**Computed volume per atom, lattice parameter c and formation energy, crystals of space group P31m that contain oxygen**

For 9 crystals of space group P31m that contain oxygen, volume per atom, lattice parameter c and formation energy were calculated with SevenNet-0, using SevenNet 0.13.0. The results are collected below. Unlike the other values, the mean atomic mass comes directly from the formula.

| crystal | volume per atom (Å³) | c (Å) | mean atomic mass (u) | formation energy (eV/atom) |
|---|---|---|---|---|
| Lu2YBi3O9 | 14.4 | 5.987 | 81 | -2.37 |
| LuY2Bi3O9 | 14.6 | 5.997 | 75 | -2.36 |
| Mg3Zn2CdO6 | 13.0 | 5.308 | 34 | -1.99 |
| Mg2Zn3CdO6 | 13.0 | 5.336 | 38 | -1.79 |
| MgZn5O6 | 12.4 | 5.284 | 37 | -1.67 |
| MgZn3Cd2O6 | 13.8 | 5.495 | 45 | -1.50 |
| MgCd5O6 | 16.2 | 5.756 | 57 | -1.30 |
| Na2SO | 18.3 | 4.948 | 24 | -1.01 |
| Na2SeO | 20.3 | 5.142 | 35 | -0.97 |

At 5.997 Å, the lattice parameter c of LuY2Bi3O9 is the largest in the table. At 4.948 Å, that of Na2SO is the smallest. Mean atomic mass and lattice parameter c mostly change together, with higher mean atomic masses going along with larger lattice parameters c. Compare Lu2YBi3O9 and LuY2Bi3O9. With 81 u, the mean atomic mass of Lu2YBi3O9 is higher than the 75 u of LuY2Bi3O9, yet its lattice parameter c, 5.987 Å, is smaller than 5.997 Å.